## Band gap and effective electron mass of crystals that contain titanium

This table holds calculated band gap and effective electron mass for 8 crystals that contain titanium. The calculations used PBEsol and were run in VASP.

```
crystal,band gap (eV),electron mass (mₑ)
Ba3ZrTi2O9 (P4/mmm),1.76,0.62
BaCaTi2O6 (Fm-3m),1.78,0.54
Ti4PdPt3Si4 (P-43m),0.88,0.51
Ba3TiSn2O9 (P4/mmm),1.56,0.25
BaTiSO2 (P4/mmm),0.49,0.33
SrTi2SnO6 (Amm2),1.61,0.77
HfTiGe2O6 (P4/mmm),1.21,0.26
LiTi2InO6 (R3),3.35,2.59
```

- Of all crystals listed, LiTi2InO6 has the largest effective electron mass (2.59 mₑ) and Ba3TiSn2O9 the smallest (0.25 mₑ).
- A larger effective electron mass tends to go with a larger band gap. This is a tendency, not a strict rule.
- An exception: Ti4PdPt3Si4 has a larger effective electron mass than Ba3TiSn2O9 (0.51 mₑ against 0.25 mₑ), yet its band gap of 0.88 eV is smaller than the 1.56 eV of Ba3TiSn2O9.
- Another case is SrTi2SnO6 compared with BaCaTi2O6. SrTi2SnO6 has the larger effective electron mass of the two, 0.77 mₑ, while BaCaTi2O6 has 0.54 mₑ. However, the band gap of SrTi2SnO6 is 1.61 eV, which is smaller than the value for BaCaTi2O6, 1.78 eV.

These calculations do not tell us whether each crystal can be made. Some of them exist only on paper.